### Band gap and net spin moment per atom of crystals of space group C2/m that contain chlorine

The table lists the band gap and net spin moment per atom of 10 crystals of space group C2/m that contain chlorine, calculated with rev-vdW-DF2 in VASP 6.6.1.

```
crystal,band gap (eV),net moment per atom (μB)
MnFeCl4,0.0,1.5
CoCl2,0.0,0.0
MnCdCl4,1.8,0.8
NiPbCl4,1.0,0.3
MnH4S2Cl2,1.3,0.6
CdFeCl4,0.0,0.7
CdCoCl4,0.4,0.5
MnCl2,1.7,0.0
MoCl3,0.3,0.2
FeNiCl4,0.0,1.0
```

A mean band gap of 0.0 eV is found for the 3 crystals that contain iron, and one of 0.9 eV for the rest. The band gap and the net spin moment per atom show no systematic relation here.